**Crystals of space group R-3: band gaps**

For 9 crystals of space group R-3, band gaps were calculated with r2SCAN+rVV10, using VASP. The results are collected below. The crystal structures had been relaxed with PBE+D3(BJ) before these calculations. The mean atomic mass needs no calculation, since it follows from each formula.

```
crystal   band gap (eV)  mean atomic mass (u)
AsI3               2.15                113.91
TiPS3              0.00                 35.00
ZrHf2S6            1.07                 71.17
SbI3               2.22                125.62
HfSn2S6            0.79                 67.59
Pt2SnSe6           0.00                109.19
BiI3               2.66                147.42
PI3                2.15                102.92
TiBr3              0.00                 71.89
```

In general, the band gap increases with the mean atomic mass, though not in every case. Pt2SnSe6 and ZrHf2S6 go against this. Pt2SnSe6 has the higher mean atomic mass (109.19 u against 71.17 u), yet its band gap, 0.00 eV, is smaller than that of ZrHf2S6, 1.07 eV. ZrHf2S6 and TiBr3 nearly match in mean atomic mass (71.17 u and 71.89 u), whereas their band gaps stand clearly apart at 1.07 eV and 0.00 eV.